A comparison of effective hole masses among crystals of space group Cm

The table below lists the effective hole masses of 10 crystals of space group Cm, calculated with r2SCAN in GPAW. The atomic positions and cell shapes had already been relaxed with PBEsol, not with the method used for these calculations. The mean atomic mass depends only on the formula, so it is not a result of the calculations.

```
crystal	hole mass (mₑ)	mean atomic mass (u)
GaAl3N4	0.684	26
Al4AsP3	0.415	34
Al7SbAs2P4	0.361	42
Al2Ga4AsP5	0.323	47
Al5GaAs4P2	0.278	47
Ga6SbAs2P3	0.169	65
Ga3In3As2P4	0.165	69
AlIn2B3As6	0.162	62
AlGa2In2BAs6	0.122	71
CsGeI2Br	0.104	108
```

In this set, a higher mean atomic mass generally comes with a smaller effective hole mass, although the relation is not strict. Compare Ga6SbAs2P3 and AlIn2B3As6. The mean atomic mass of Ga6SbAs2P3 (65 u) is higher than that of AlIn2B3As6 (62 u), but the effective hole mass of Ga6SbAs2P3 (0.169 mₑ) is larger than that of AlIn2B3As6 (0.162 mₑ). The 7 crystals that contain aluminium have a mean effective hole mass of 0.335 mₑ, compared with 0.146 mₑ for the rest. The largest effective hole mass in the table, 0.684 mₑ, is found for GaAl3N4. At the other end, CsGeI2Br has the smallest effective hole mass, 0.104 mₑ.